Band gaps of crystals of space group P2

For this report, 9 crystals of space group P2 were studied. Their band gaps, as calculated with r2SCAN in VASP 6.6.1, are shown in the table. The crystal structures used here had been relaxed beforehand with a different method, PBE. Unlike the other columns, the mean atomic mass was not calculated in the runs but simply worked out from the formula.

| crystal | mean atomic mass (u) | band gap (eV) |
|---|---|---|
| AlAgMo2O8 | 38 | 1.15 |
| HfTiVMoO8 | 42 | 0.00 |
| YTaNbAlO8 | 43 | 3.83 |
| Zr3HfO8 | 48 | 4.80 |
| ZrHf2SiO8 | 50 | 4.20 |
| ZrHf2TiO8 | 52 | 3.38 |
| Hf2TiSnO8 | 54 | 3.49 |
| TaVMoSi6 | 55 | 0.00 |
| CdHgTeS | 118 | 0.68 |

For this set of crystals, the mean atomic mass does not follow the band gap in any obvious way. A mean band gap of 0.38 eV is found for the 3 crystals that contain molybdenum, while the other crystals have a mean of 3.40 eV.